**Net spin moment per atom, mean nearest-neighbour distance and surface energy for a set of films that contain oxygen**

Here you will find 11 films that contain oxygen with their net spin moment per atom, mean nearest-neighbour distance and surface energy, each value calculated using PBE as implemented in the unnamed code.

\begin{tabular}{lrrrrr}
\hline
crystal & crystal structure & film & net moment per atom (μB) & mean nearest-neighbour distance (Å) & surface energy (J/m²) \\
\hline
FeSiO3(001) & C2/c & 9.9 Å & 0.800 & 1.70 & 1.26 \\
GdScO3(100) & Pnma & 8.7 Å & 1.400 & 2.09 & 1.13 \\
Sr2NiWO6(100) & I4/m & 8.4 Å & 0.200 & 1.99 & 0.99 \\
MgCoO2(100) & Pmn2\_1 & 9.8 Å & 0.750 & 1.92 & 0.91 \\
TiTaO4(110) & I4\_1md & 9.5 Å & 0.166 & 1.94 & 0.86 \\
Sr2NiMoO6(100) & I4/m & 5.6 Å & 0.200 & 1.96 & 0.71 \\
NaFeO2(11-20) & R-3m & 9.2 Å & 1.083 & 2.00 & 0.55 \\
SrEuO2(110) & P4/mmm & 10.3 Å & 1.738 & 2.47 & 0.49 \\
TiVO4(010) & Pmn2\_1 & 3.7 Å & 0.150 & 1.82 & 0.40 \\
TiV3O8(001) & Immm & 9.8 Å & 0.250 & 1.87 & 0.37 \\
VO2(100) & C2/m & 5.7 Å & 0.333 & 1.77 & 0.31 \\
\hline
\end{tabular}

The surface energy spans a range from 0.31 J/m² for VO2(100) up to 1.26 J/m² for FeSiO3(001), which mark the lowest and highest values in the set. If you sort the entries by net spin moment per atom, the surface energy does not follow any clear pattern. If you separate out the 3 crystals that contain vanadium, their mean surface energy comes to 0.36 J/m². The remaining crystals have a mean of 0.86 J/m².